# Crystals of space group P3m1 that contain iridium: transverse speed of sound, longitudinal speed of sound, maximum zone-centre phonon frequency without LO shift and bulk modulus

The table that follows gathers 12 crystals of space group P3m1 that contain iridium together with their transverse speed of sound, longitudinal speed of sound, maximum zone-centre phonon frequency without LO shift and bulk modulus. The values are not measured but calculated, with PET-OMat-S as implemented in UPET.

```
crystal,transverse speed of sound (km/s),longitudinal speed of sound (km/s),"max. phonon at Γ, no LO shift (cm⁻¹)",bulk modulus (GPa)
Co5Ag6Ir,2.024,4.2,263.20,133.1
Ni2CuIr3,2.532,4.9,264.46,243.1
Ni2AgIr3,2.333,4.6,265.03,224.6
Co10NiIr,3.107,5.5,287.03,173.5
Al4Ir2Ru2Mo,1.816,4.8,333.04,158.2
TiAlIr,2.603,4.9,335.02,142.0
Al3NiIrRu,3.129,5.8,338.06,192.9
AlCuIr2,2.657,4.9,341.57,207.4
Al2RhIr,2.315,4.8,349.29,157.5
Al3CoNiIr,2.485,5.4,359.45,178.4
Al3CuIr,3.202,5.7,366.20,131.6
Ni2PtIrSi2,2.148,4.5,389.91,166.5
```

For these crystals, maximum zone-centre phonon frequency without LO shift and bulk modulus seem to vary independently of one another. The maximum zone-centre phonon frequency without LO shift hardly distinguishes TiAlIr from Al3NiIrRu, being 335.02 cm⁻¹ and 338.06 cm⁻¹ respectively. Their bulk modulus does: 142.0 GPa for TiAlIr, 192.9 GPa for Al3NiIrRu. If I take only the 6 crystals that contain nickel, the mean bulk modulus comes to 196.5 GPa. The remaining crystals give a mean of 155.0 GPa.